# Results for films with (001) faces, band gap, surface energy and ionisation energy

Calculated here with PBE in GPAW: band gap, surface energy and ionisation energy of 8 films with (001) faces, one row per crystal.

```
crystal      crystal structure    film  band gap (eV)  surface energy (J/m²)  ionisation energy (eV)
SiO2(001)             P4_12_12  10.6 Å            3.7                    1.9                     8.1
BiAsO4(001)             I4_1/a   8.9 Å            2.5                    0.4                     7.3
SrMoO4(001)             I4_1/a   6.1 Å            3.7                    0.4                     7.1
TiS2(001)                Fd-3m   9.6 Å            0.2                    0.3                     5.9
Bi2Se3(001)               Pnma  17.1 Å            1.0                    0.2                     5.3
KSbSe2(001)               P2/c  12.5 Å            1.1                    0.1                     4.9
PbSe(001)            rock salt  15.5 Å            0.7                    0.2                     4.5
KNaTe(001)                Pnma  18.7 Å            1.8                    0.3                     3.6
```

Set side by side, surface energy and ionisation energy mostly move in the same direction, a higher surface energy going with a higher ionisation energy. Compared with Bi2Se3(001), KNaTe(001) has a higher surface energy, 0.3 J/m² against 0.2 J/m², and nevertheless a lower ionisation energy, 3.6 eV against 5.3 eV.